Formation energy and transverse speed of sound of crystals of three elements

For 17 crystals of three elements, the formation energy and transverse speed of sound were computed at the MACE-MPA-0 level in MACE and are listed here.

| crystal | structure | formation energy (eV/atom) | transverse speed of sound (km/s) |
|---|---|---|---|
| Ba2I2O | Ibam | -2.34 | 1.46 |
| LaZn3O4 | P-43m | -1.87 | 1.78 |
| Hf2GeN4 | P2_1/m | -1.06 | 2.35 |
| Hf5As4C | R-3m | -0.89 | 2.58 |
| BeCd4Se5 | I-4 | -0.64 | 1.79 |
| Al2GaAs3 | Cm | -0.44 | 2.90 |
| VMoAs2 | P-3m1 | -0.33 | 3.77 |
| TiTaSi2 | R-3m | -0.30 | 3.23 |
| PtGeAs | half-Heusler | -0.28 | 1.69 |
| Hf4CoCu | C2/m | -0.19 | 2.04 |
| Fe2Co3Pt3 | P4mm | -0.12 | 2.61 |
| TiNi2W | P4/mmm | -0.09 | 2.54 |
| MnNiPt | P3m1 | -0.07 | 2.28 |
| InCu6Sn | P-6m2 | 0.01 | 1.97 |
| V2Zn5Al | C222 | 0.04 | 2.33 |
| SiGe8Sn3 | P31m | 0.05 | 2.46 |
| CuRu2Sn | Heusler | 0.09 | 2.57 |

The highest transverse speed of sound in the table was found for VMoAs2, at 3.77 km/s. The lowest transverse speed of sound was that of Ba2I2O, at 1.46 km/s. The transverse speed of sound did not follow the formation energy in any clear way here.